**Mean nearest-neighbour distance and elastic constant C44 of crystals that contain calcium**

LAMMPS calculations with rigid-ion Morse give the mean nearest-neighbour distance and elastic constant C44 of the 18 crystals that contain calcium listed here.

```
crystal             mean nearest-neighbour distance (Å)  C44 (GPa)
Ba4CaO5 (I4/m)                                   2.5505       19.7
CaZnO2 (P-6m2)                                   2.2088       50.8
Ca4ZnO5 (I4/mmm)                                 2.2681       51.3
Ca4ZnO5 (I4/m)                                   2.2440       51.5
CaSnO3 (R-3)                                     2.0836       64.3
BaCaSn2O6 (P4mm)                                 2.1804       66.5
SrCa3O4 (R-3m)                                   2.4175       79.6
BaCaSn2O6 (P4/mmm)                               2.1914       82.6
Ca3Zn2O5 (R-3m)                                  2.2428       82.7
SrCaSn2O6 (P4/mmm)                               2.1827       83.1
SrCaSn2O6 (Fm-3m)                                2.1885       85.2
CaZnO2 (R-3m)                                    2.2026       88.5
CaSc2ZrO6 (R3)                                   2.1042       88.6
BaCaSn2O6 (Fm-3m)                                2.2058       90.3
Ca2TiSnO6 (P4/mmm)                               2.0975       96.8
BaCaGe2O6 (P4/mmm)                               2.0527      149.4
Ca2TiSiO6 (P4/mmm)                               1.9929      151.5
SrCaGe2O6 (P4/mmm)                               2.0405      154.7
```

SrCaGe2O6 has the highest elastic constant C44 (154.7 GPa), Ba4CaO5 the lowest (19.7 GPa). Crystals with a higher elastic constant C44 mostly have a smaller mean nearest-neighbour distance. One departure: BaCaSn2O6 (Fm-3m) exceeds CaSnO3 in elastic constant C44 (90.3 GPa against 64.3 GPa), while its mean nearest-neighbour distance of 2.2058 Å is larger than the 2.0836 Å of CaSnO3. SrCa3O4 likewise departs from the trend relative to CaZnO2 (P-6m2), combining a higher elastic constant C44 (79.6 GPa vs. 50.8 GPa) with a larger mean nearest-neighbour distance (2.4175 Å vs. 2.2088 Å).